For 12 point defects in crystals that contain phosphorus I have put together the outward shift of the neighbours and maximum shift of a host atom below. None of these numbers are measured. They come from PBE calculations run in CP2K.

```
crystal     crystal structure                                                                         defect  mean outward shift of neighbours (Å)  max. shift of a host atom (Å)
Al5As2PN2                 R3m                                     Al vacancy (site 5 of 5), cell of 29 atoms                                -0.310                           0.33
Al2SbP                    R3m                                                    P vacancy, cell of 27 atoms                                -0.464                           1.97
RbTiPBr2                P-6m2                                             Ti-on-P antisite, cell of 35 atoms                                 0.155                           0.22
Cr2WP3                  P-6m2                                             P-on-Cr antisite, cell of 24 atoms                                 0.057                           0.11
In3As2P                  Imm2                            In vacancy (next to 3 As and 1 P), cell of 29 atoms                                -0.294                           0.39
Al3GaSb2P2              P-4m2                      P-on-Al antisite (next to 2 P and 2 Sb), cell of 32 atoms                                 0.041                           0.09
ScInPN                    R3m                                                    P vacancy, cell of 27 atoms                                -0.205                           0.40
In2AsP                  P-4m2                                            In-on-As antisite, cell of 32 atoms                                 0.109                           0.14
Rb6AsP                  P-6m2                      Rb vacancy (next to 3 As, 1 P and 7 Rb), cell of 23 atoms                                -0.210                           0.76
GaP                      R-3m  Ga-on-P antisite, +0.75% biaxial strain in the (0001) plane, cell of 28 atoms                                 0.076                           0.11
AlGa2P3                  P3m1                              Al-on-Ga antisite (site 3 of 4), cell of 48 atoms                                -0.008                           0.01
Sn4As3P                 Pm-3m                             As-on-Sn antisite (next to 6 As), cell of 32 atoms                                -0.080                           0.17
```

- On the whole, the outward shift of the neighbours goes down as the maximum shift of a host atom goes up: where the maximum shift of a host atom is larger, the outward shift of the neighbours is mostly smaller.
- The tendency does not hold for the Ti-on-P antisite in RbTiPBr2 and the Al-on-Ga antisite in AlGa2P3. Although the Ti-on-P antisite in RbTiPBr2 has a larger maximum shift of a host atom (0.22 Å against 0.01 Å), its outward shift of the neighbours (0.155 Å) is larger than that of the Al-on-Ga antisite in AlGa2P3 (-0.008 Å).
- The outward shift of the neighbours ranges from -0.464 Å for the P vacancy in Al2SbP up to 0.155 Å for the Ti-on-P antisite in RbTiPBr2.
- If you separate out the 3 crystals that contain gallium, their mean outward shift of the neighbours is 0.036 Å, compared with -0.138 Å for the rest.